On the effective hole mass, volume per atom and effective electron mass of crystals that contain indium

Calculations with PBEsol in GPAW provide the effective hole mass, volume per atom and effective electron mass of 7 crystals that contain indium, which are set out in the table below.

```
crystal      structure  hole mass (mₑ)  volume per atom (Å³)  electron mass (mₑ)
Rb2AlInSe4       I-42m             0.6                28.486                0.24
InTlB2O6           R-3             1.4                10.954                0.44
NaInSe2          I-42d             0.5                29.924                0.20
Al5GaIn2As8       Imm2             0.2                24.153                0.09
GaInS3             R3c             0.6                19.899                0.07
NaInICl         P4/mmm             0.1                32.985                0.18
NaInS2           I-42d             0.6                26.051                0.27
```

The volume per atom and the effective hole mass tend to run in opposite directions here: a larger volume per atom usually goes together with a smaller effective hole mass. An exception can be seen in Rb2AlInSe4 compared with Al5GaIn2As8, since Rb2AlInSe4 has a larger volume per atom (28.486 Å³ as opposed to 24.153 Å³) but a larger effective hole mass (0.6 mₑ as opposed to 0.2 mₑ).